The table below holds the maximum shift of a host atom and defect formation energy of 11 point defects in crystals that contain indium, obtained from PBEsol calculations performed in Quantum ESPRESSO.

| crystal | crystal structure | defect | max. shift of a host atom (Å) | defect formation energy (eV) |
|---|---|---|---|---|
| KInTe2 | I4/mcm | Te vacancy, cell of 31 atoms | 0.35 | 1.77 |
| AlGa2InO6 | R3 | In vacancy, cell of 39 atoms | 0.33 | 7.98 |
| Ga2InCuO4 | P-6m2 | O interstitial, cell of 33 atoms | 0.20 | -0.61 |
| InPd2Sb | P4/mmm | Sb vacancy, cell of 31 atoms | 0.18 | 0.70 |
| Y2InN3 | I4/mmm | N vacancy (next to 4 In and 2 Y), cell of 29 atoms | 0.13 | 1.55 |
| RbIn6Au4 | P-6m2 | Au-on-In antisite (11-fold site), cell of 33 atoms | 0.12 | 0.34 |
| YSc2In2N5 | R-3m | In-on-Sc antisite, cell of 30 atoms | 0.08 | 4.47 |
| ScInO3 | R-3 | In-on-Sc antisite, cell of 40 atoms | 0.07 | 4.99 |
| InAgSe2 | P-4m2 | Ag-on-In antisite, cell of 32 atoms | 0.07 | 1.71 |
| InAg3 | P-3m1 | Ag vacancy (next to 12 Ag), cell of 35 atoms | 0.06 | 1.11 |
| InTe | rock salt | In vacancy, cell of 31 atoms | 0.03 | -0.04 |

At the extremes of maximum shift of a host atom lie the Te vacancy in KInTe2, with 0.35 Å, and the In vacancy in InTe, with 0.03 Å. No consistent trend connects the defect formation energy with the maximum shift of a host atom here. Defect energies are referenced to the pure elements as reservoirs for exchanged atoms, and all defects are neutral.